# Calculated densities of states near the Fermi level for crystals of space group Pmmm

We calculated densities of states near the Fermi level for 12 crystals of space group Pmmm with SCAN in VASP 6.6.1, and the results are collected in the table below. Before these calculations, the structures were relaxed with a different method, PBEsol. Unlike the other columns, mean atomic mass follows from the chemical formula alone.

```
crystal     mean atomic mass (u)  DOS within 0.2 eV of the Fermi level (states/eV per atom)
Ti3NbSi4                      44                                                       0.52
HfPtSi2                      107                                                       0.48
ScNbGa2                       69                                                       0.54
GaCdCu                        82                                                       0.29
ScVGa2                        59                                                       0.59
ScTaGa2                       91                                                       0.55
HfTi2TaSi4                    71                                                       0.50
Na3In3P2                      59                                                       0.44
Al4CoNi2Cu                    43                                                       0.46
Al4CoNi2Rh                    48                                                       0.48
FeCo3                         58                                                       0.54
LiLaPbP2                      83                                                       0.27
```

Knowing the mean atomic mass of a crystal here tells you little about its density of states near the Fermi level. Crystals that contain scandium (3 of them) average 0.56 states/eV per atom in density of states near the Fermi level, compared with 0.44 states/eV per atom for the remainder. For ScVGa2 0.59 states/eV per atom, ScNbGa2 0.54 states/eV per atom, ScTaGa2 0.55 states/eV per atom, with one element stepping down the periodic table, the density of states near the Fermi level does not follow a single direction. Of all the crystals listed, ScVGa2 has the highest density of states near the Fermi level (0.59 states/eV per atom) and LiLaPbP2 the lowest (0.27 states/eV per atom).